Crystals that contain gallium: density and mean nearest-neighbour distance

We start from a table of 12 crystals that contain gallium. For each one it gives the density and mean nearest-neighbour distance, as calculated with PBE in VASP 6.6.1.

```
crystal	density (g/cm³)	mean nearest-neighbour distance (Å)
LuAlGaInO6 (Cm)	6.8	1.941
Ga2In2SbN3 (P1)	6.0	2.109
AlGa5Sb3N3 (P3m1)	5.5	2.357
Al2GaInAsP3 (Pmm2)	3.7	2.416
GaFe3 (Fm-3m)	8.3	2.493
Ga2In2SbP3 (R3m)	4.7	2.509
Nb5Ga13 (Cmmm)	7.8	2.680
Ga5Bi2Sb3 (R3m)	6.0	2.716
Ga2InSb3 (Cm)	5.3	2.720
GaAu (P3m1)	12.0	2.740
Ta2GaAg5 (P-4m2)	11.6	2.816
LaMgGa (P-6m2)	5.0	2.994
```

Of the crystals in the table, LaMgGa has the largest mean nearest-neighbour distance, 2.994 Å, and LuAlGaInO6 the smallest, 1.941 Å. The mean nearest-neighbour distance does not follow the density in any clear way for these crystals.